Computed electron affinity and surface energy across films with (100) faces

Below are 8 films with (100) faces with their electron affinity and surface energy. All values were calculated with r2SCAN using the unnamed code.

```
crystal          crystal structure    film  electron affinity (eV)  surface energy (J/m²)
Sc3GaIn2N6(100)               C2/m  14.5 Å                    4.06                    2.0
SrCu2SiS4(100)               I-42m  15.3 Å                    3.18                    0.4
CaCu2O3(100)                  Pmmn   8.1 Å                    3.84                    0.7
ThAgPO(100)                 P4/nmm   4.0 Å                    3.59                    1.2
SrCaSb(100)                 I4/mmm   9.7 Å                    2.48                    0.7
Ba2Cu2O3(100)                 C2/m  12.9 Å                    1.38                    0.6
Ta2O5(100)                    Cmmm   3.9 Å                    3.56                    0.7
SiGeO4(100)                   Cmmm   9.2 Å                    4.74                    1.5
```

As a tendency, a larger electron affinity goes with a higher surface energy. SrCu2SiS4(100) and SrCaSb(100) run against this: SrCu2SiS4(100) has the larger electron affinity (3.18 eV against 2.48 eV), yet its surface energy is lower, 0.4 J/m² against 0.7 J/m².

The highest surface energy belongs to Sc3GaIn2N6(100) and the lowest surface energy to SrCu2SiS4(100). The mean surface energy is 0.6 J/m² over the 3 crystals that contain copper and 1.2 J/m² over the remainder.